We begin with a table of 8 point defects in crystals that contain titanium, giving the substitution energy, density of states near the Fermi level and distance to the site's neighbours of each as calculated with rev-vdW-DF2 in the program Quantum ESPRESSO.

```
crystal    crystal structure                      defect  substitution energy (eV)  DOS within 0.4 eV of the Fermi level (states/eV per atom)  mean distance to neighbours (Å)
TiPbSe2S2               P3m1   V-doped, cell of 24 atoms                    -2.994                                                       0.47                             2.43
TiTe2              CdI2 type  Cl-doped, cell of 27 atoms                    -1.183                                                       0.58                             2.56
ZrTiTeSe3                 Pm  Hf-doped, cell of 24 atoms                    -0.601                                                       0.33                             2.70
TiMoTe4                P-6m2   I-doped, cell of 24 atoms                     0.149                                                       0.46                             2.77
TiSe2              CdI2 type  La-doped, cell of 27 atoms                     0.318                                                       0.33                             2.90
TiMoTe3Se               P3m1  Br-doped, cell of 24 atoms                     0.399                                                       0.53                             2.66
TiMoTe2S2               P3m1   P-doped, cell of 24 atoms                     1.323                                                       0.53                             2.43
HfTiSe4                P-3m1  Bi-doped, cell of 24 atoms                     4.416                                                       0.40                             2.82
```

Averaged over the 5 crystals that contain selenium, the density of states near the Fermi level comes to 0.41 states/eV per atom, compared with 0.52 states/eV per atom for the rest. The density of states near the Fermi level and the distance to the site's neighbours broadly move in opposite directions: the crystals with a higher density of states near the Fermi level are, for the most part, those with a smaller distance to the site's neighbours. Compare Cl-doped TiTe2 with V-doped TiPbSe2S2: Cl-doped TiTe2 has the higher density of states near the Fermi level, 0.58 states/eV per atom as against 0.47 states/eV per atom, and yet its distance to the site's neighbours (2.56 Å) is larger than that of V-doped TiPbSe2S2 (2.43 Å). The defects are neutral, and their energies are for atoms exchanged with the pure elements.